This table gives maximum zone-centre phonon frequency without LO shift, bulk modulus, Young's modulus and volume per atom for 19 crystals of three elements. None of these values are measured. They come from GFN1-xTB calculations carried out in tblite 0.8.0.

<table>
<tr><th>crystal</th><th>max. phonon at Γ, no LO shift (cm⁻¹)</th><th>bulk modulus (GPa)</th><th>Young's modulus (GPa)</th><th>volume per atom (Å³)</th></tr>
<tr><td>ScGa3N4 (Pm-3m)</td><td>417</td><td>90</td><td>206</td><td>9.8</td></tr>
<tr><td>Al6AsP5 (C222)</td><td>404</td><td>70</td><td>93</td><td>21.4</td></tr>
<tr><td>Al7AsP6 (Cm)</td><td>403</td><td>70</td><td>93</td><td>21.5</td></tr>
<tr><td>Ga5InP6 (Cm)</td><td>358</td><td>71</td><td>96</td><td>22.9</td></tr>
<tr><td>Ga4SnO8 (C2/m)</td><td>647</td><td>108</td><td>110</td><td>11.5</td></tr>
<tr><td>Ga3AlAs4 (P3m1)</td><td>329</td><td>55</td><td>73</td><td>23.4</td></tr>
<tr><td>ZnAg6Cl8 (Fm-3m)</td><td>237</td><td>55</td><td>35</td><td>22.5</td></tr>
<tr><td>NaAg4I5 (C2/m)</td><td>169</td><td>47</td><td>42</td><td>29.2</td></tr>
<tr><td>WMo4S10 (Cm)</td><td>418</td><td>54</td><td>73</td><td>17.5</td></tr>
<tr><td>NaAg4Br5 (C2/m)</td><td>164</td><td>44</td><td>28</td><td>24.7</td></tr>
<tr><td>GaB3P4 (P-43m)</td><td>648</td><td>124</td><td>195</td><td>14.6</td></tr>
<tr><td>AlGa5As6 (Pm)</td><td>322</td><td>51</td><td>69</td><td>23.7</td></tr>
<tr><td>ZrTi5N6 (C2/m)</td><td>476</td><td>231</td><td>289</td><td>9.3</td></tr>
<tr><td>LiMo3S6 (P-3m1)</td><td>386</td><td>56</td><td>70</td><td>16.2</td></tr>
<tr><td>Si2Ge3Sn (C222)</td><td>344</td><td>74</td><td>84</td><td>24.4</td></tr>
<tr><td>Ga2AsP (R3m)</td><td>303</td><td>63</td><td>86</td><td>23.2</td></tr>
<tr><td>LiTi2Se4 (spinel)</td><td>387</td><td>51</td><td>61</td><td>19.9</td></tr>
<tr><td>LiAg3Cl4 (P-43m)</td><td>345</td><td>38</td><td>15</td><td>24.6</td></tr>
<tr><td>Al3In4P7 (R3m)</td><td>390</td><td>69</td><td>75</td><td>24.2</td></tr>
</table>

GaB3P4 has the highest maximum zone-centre phonon frequency without LO shift in the table (648 cm⁻¹), and NaAg4Br5 the lowest (164 cm⁻¹). Crystals with a larger volume per atom mostly have a lower maximum zone-centre phonon frequency without LO shift, though this is a tendency and not a strict rule. LiAg3Cl4 and ZnAg6Cl8 go against this trend. LiAg3Cl4 has the larger volume per atom of the two (24.6 Å³ against 22.5 Å³), yet its maximum zone-centre phonon frequency without LO shift (345 cm⁻¹) is higher than that of ZnAg6Cl8 (237 cm⁻¹). The same kind of deviation appears when Al6AsP5 is compared with LiMo3S6. The volume per atom is larger for Al6AsP5 than for LiMo3S6, at 21.4 Å³ and 16.2 Å³ respectively, whereas the maximum zone-centre phonon frequency without LO shift is higher for Al6AsP5 than for LiMo3S6, at 404 cm⁻¹ against 386 cm⁻¹. Of the crystals in the table, 4 contain silver. Their mean maximum zone-centre phonon frequency without LO shift is 229 cm⁻¹, while the others average 415 cm⁻¹.